This table covers 12 crystals that contain aluminium. The columns give effective electron mass and minimum direct gap, calculated with r2SCAN+rVV10 using the unnamed code. The crystal structures were relaxed beforehand with PBEsol. The mean atomic mass comes directly from the formula, not from the calculations.

<table>
<tr><th>crystal</th><th>electron mass (mₑ)</th><th>mean atomic mass (u)</th><th>minimum direct gap (eV)</th></tr>
<tr><td>AlGaIn2O6 (R3)</td><td>0.256</td><td>42.2</td><td>2.842</td></tr>
<tr><td>AlInCu2O4 (P-3m1)</td><td>0.556</td><td>41.6</td><td>1.776</td></tr>
<tr><td>La2LuAlO6 (P4/mmm)</td><td>0.618</td><td>57.6</td><td>1.484</td></tr>
<tr><td>La2AlGaO6 (R-3)</td><td>1.331</td><td>47.1</td><td>4.925</td></tr>
<tr><td>AlIn2Cu3O6 (C2/m)</td><td>0.531</td><td>45.3</td><td>1.676</td></tr>
<tr><td>Sc4Al2GaInN8 (P2/m)</td><td>0.321</td><td>33.1</td><td>1.264</td></tr>
<tr><td>Y2AlGaO6 (R3)</td><td>0.821</td><td>37.1</td><td>5.755</td></tr>
<tr><td>TaAl2SbO8 (Cm)</td><td>0.572</td><td>40.4</td><td>3.810</td></tr>
<tr><td>La2YAlO6 (P4/mmm)</td><td>0.660</td><td>49.0</td><td>2.188</td></tr>
<tr><td>AlIn6As7 (I-4m2)</td><td>0.029</td><td>88.6</td><td>0.392</td></tr>
<tr><td>AlIn4As2P3 (R3m)</td><td>0.074</td><td>72.9</td><td>0.867</td></tr>
<tr><td>TaNbAl2O8 (Cm)</td><td>1.526</td><td>38.0</td><td>4.374</td></tr>
</table>

Of all entries, Y2AlGaO6 has the largest minimum direct gap (5.755 eV). AlIn6As7 has the smallest (0.392 eV). The effective electron mass and the minimum direct gap tend to rise together. One exception involves La2LuAlO6 and AlGaIn2O6. Of the two, La2LuAlO6 has the larger effective electron mass, 0.618 mₑ to 0.256 mₑ. Its minimum direct gap, at 1.484 eV, is smaller than the 2.842 eV of AlGaIn2O6. La2YAlO6 and TaAl2SbO8 form one more exception. La2YAlO6 has the larger effective electron mass of the two, 0.660 mₑ against 0.572 mₑ. Its minimum direct gap is smaller all the same, 2.188 eV against 3.810 eV. For the 9 crystals that contain oxygen, the mean minimum direct gap is 3.203 eV. For the rest it is 0.841 eV. Calculations of this kind do not show whether all of these crystals can be made. Some exist only on paper.